Point defects in crystals that contain phosphorus: defect formation energy, outward shift of the neighbours and maximum shift of a host atom

The following table holds 9 point defects in crystals that contain phosphorus. For each of them the defect formation energy, outward shift of the neighbours and maximum shift of a host atom were calculated with SevenNet-0+D3(BJ), and the program used was SevenNet.

```json
[
  {"crystal": "Li2TaPO6", "crystal structure": "R3", "defect": "P vacancy, cell of 39 atoms", "defect formation energy (eV)": 13.704, "mean outward shift of neighbours (Å)": 0.19, "max. shift of a host atom (Å)": 0.861},
  {"crystal": "Al2GaIn2P5", "crystal structure": "Pm", "defect": "Al-on-P antisite (site 6 of 10), cell of 40 atoms", "defect formation energy (eV)": 2.473, "mean outward shift of neighbours (Å)": 0.11, "max. shift of a host atom (Å)": 0.284},
  {"crystal": "Al5As3P2", "crystal structure": "R3m", "defect": "As-on-P antisite (site 1 of 2), cell of 40 atoms", "defect formation energy (eV)": 0.303, "mean outward shift of neighbours (Å)": 0.07, "max. shift of a host atom (Å)": 0.087},
  {"crystal": "AlGa5As4P2", "crystal structure": "Pm", "defect": "P-on-As antisite (site 3 of 4), cell of 24 atoms", "defect formation energy (eV)": -0.226, "mean outward shift of neighbours (Å)": -0.07, "max. shift of a host atom (Å)": 0.074},
  {"crystal": "AlGaIn2AsP3", "crystal structure": "Amm2", "defect": "Al-on-In antisite, cell of 32 atoms", "defect formation energy (eV)": -0.761, "mean outward shift of neighbours (Å)": -0.15, "max. shift of a host atom (Å)": 0.153},
  {"crystal": "BPO4", "crystal structure": "I-4", "defect": "O vacancy, cell of 29 atoms", "defect formation energy (eV)": 4.954, "mean outward shift of neighbours (Å)": -0.21, "max. shift of a host atom (Å)": 0.486},
  {"crystal": "Al5SbAs3P", "crystal structure": "Cm", "defect": "Al vacancy (next to 2 As and 2 P), cell of 29 atoms", "defect formation energy (eV)": 2.715, "mean outward shift of neighbours (Å)": -0.24, "max. shift of a host atom (Å)": 0.315},
  {"crystal": "GaAlP2", "crystal structure": "R3m", "defect": "Ga vacancy, cell of 27 atoms", "defect formation energy (eV)": 2.918, "mean outward shift of neighbours (Å)": -0.34, "max. shift of a host atom (Å)": 0.360},
  {"crystal": "AlGaAsP", "crystal structure": "R3m", "defect": "As vacancy, cell of 27 atoms", "defect formation energy (eV)": 3.033, "mean outward shift of neighbours (Å)": -0.43, "max. shift of a host atom (Å)": 0.462}
]
```

The defect formation energy ranges from -0.761 eV for the Al-on-In antisite in AlGaIn2AsP3 up to 13.704 eV for the P vacancy in Li2TaPO6. On the whole, the defect formation energy is higher where the maximum shift of a host atom is larger, although this is a tendency and not a strict rule.

One exception: the Al-on-In antisite in AlGaIn2AsP3 has a larger maximum shift of a host atom than the As-on-P antisite in Al5As3P2 (0.153 Å against 0.087 Å), while its defect formation energy is lower (-0.761 eV against 0.303 eV). Of the crystals in the table, 5 contain arsenic. Their mean defect formation energy is 1.013 eV, while that of the others is 6.012 eV.

The defects are neutral, and their energies refer to atoms exchanged with the pure elements.